Crystals that contain arsenic: bulk modulus, mean nearest-neighbour distance and shear modulus

The bulk modulus, mean nearest-neighbour distance and shear modulus shown for these 10 crystals that contain arsenic come from SevenNet-l3i5+D3(BJ) calculations run in SevenNet. The calculations do not establish that each of these crystals can be made, and some exist only on paper.

| crystal | structure | bulk modulus (GPa) | mean nearest-neighbour distance (Å) | shear modulus (GPa) |
|---|---|---|---|---|
| CaMg2As2 | P-3m1 | 57 | 2.712 | 32 |
| GaIn5As6 | Cm | 56 | 2.586 | 22 |
| Al4GaAsP4 | I-4 | 90 | 2.364 | 39 |
| AlIn3As4 | P3m1 | 57 | 2.576 | 23 |
| GaAlAs2 | P3m1 | 67 | 2.453 | 28 |
| GaIn5Sb5As | Cm | 43 | 2.732 | 13 |
| Mg3As2 | P-3m1 | 60 | 2.647 | 24 |
| Al4In4Sb4As3P | R3m | 56 | 2.531 | 21 |
| Sc2AsPO8 | I-4m2 | 159 | 1.718 | 73 |
| GaIn5SbAs5 | Cm | 52 | 2.605 | 20 |

Of the crystals listed, GaIn5Sb5As has the largest mean nearest-neighbour distance, at 2.732 Å, and Sc2AsPO8 the smallest, at 1.718 Å. Crystals with a larger mean nearest-neighbour distance tend to have a lower bulk modulus, though not in every case. One exception is Mg3As2. It has a larger mean nearest-neighbour distance than Al4In4Sb4As3P, 2.647 Å against 2.531 Å, but a higher bulk modulus, 60 GPa against 56 GPa.